**Calculated density and Fermi velocity of crystals that contain palladium**

We calculate the density and Fermi velocity of 16 crystals that contain palladium with vdW-DF-cx, using SIESTA 5.4.2, and collect the results in the table below. The mean atomic mass follows from the formula alone and is not a result of the calculations.

```
crystal                mean atomic mass (u)  density (g/cm³)  mean Fermi velocity (×10⁵ m/s)
TiPd3 (Cu3Au type)                       92            10.51                           2.515
FeCoCuPd (Pmmm)                          71             9.70                           3.001
FeCoPdRh (Pmmm)                          81            10.50                           3.096
CuPd (CsCl type)                         85            10.76                           3.231
PdRuO2 (R-3m)                            60             8.80                           3.279
FeCoNiPd (Pmmm)                          70             9.76                           3.466
CoPdO2 (R-3m)                            49             8.03                           4.347
PdRhO2 (R-3m)                            60             8.37                           4.841
NiPdSi (half-Heusler)                    64             7.46                           6.929
PdAs2 (I4/mmm)                           85             8.01                           7.744
Pd2SnBi (P-6m2)                         135            10.41                           7.761
AuPd2Bi (Heusler)                       155            14.14                           7.923
Pd2BiAs (P-6m2)                         124            10.17                           8.126
Pd2BiSb (P-6m2)                         136            10.34                           8.519
Li2InPd (F-43m)                          59             5.99                           8.806
AuPdSn2 (P-3m1)                         135            10.40                           9.816
```

With 14.14 g/cm³, AuPd2Bi tops the table in density, and Li2InPd comes last with 5.99 g/cm³. The mean atomic mass mostly increases along with the density: a higher density usually comes with a higher mean atomic mass. CuPd departs from this trend: its density is higher than that of Pd2BiSb (10.76 g/cm³ against 10.34 g/cm³), yet its mean atomic mass is lower (85 u against 136 u). Density is the mean atomic mass over the volume per atom. For Pd2BiSb, the volume per atom of 21.8 Å³, against 13.1 Å³ for CuPd, outweighs the heavier atoms, so Pd2BiSb is the less dense crystal. TiPd3 and Pd2SnBi have nearly the same density (10.51 g/cm³ and 10.41 g/cm³), but their mean atomic mass differs clearly (92 u against 135 u). The mean density is 11.27 g/cm³ among the 4 crystals that contain bismuth and 9.02 g/cm³ among the others.